### Calculated band gaps of crystals that contain aluminium

For 8 crystals that contain aluminium, the band gaps given below were calculated with vdW-DF-cx, using Quantum ESPRESSO 7.5. Structural relaxation preceded these calculations and was performed with PBE+D3(BJ). The column of mean atomic mass depends only on the formula of each crystal, not on the calculations.

```
crystal       structure  mean atomic mass (u)  band gap (eV)
AlPd3Bi2Br2       I-4m2                115.50           0.00
AlPd3Bi2I2        I-4m2                127.25           0.00
AlGa3Te2SeS        P3m1                 75.30           0.55
AlB7P2N6             Cm                 15.54           0.58
Al3GaTe2SeS        P3m1                 64.61           0.66
Al2Ga2Te2SeS       P3m1                 69.96           0.67
Al4Te2SeS          P3m1                 59.27           0.88
AlB7N8             Imm2                 13.42           2.57
```

Crystals with a larger band gap generally have a lower mean atomic mass. Contrary to this tendency, the mean atomic mass of Al2Ga2Te2SeS (69.96 u) is higher than that of AlB7P2N6 (15.54 u), even though the band gap of Al2Ga2Te2SeS (0.67 eV) is larger than that of AlB7P2N6 (0.58 eV).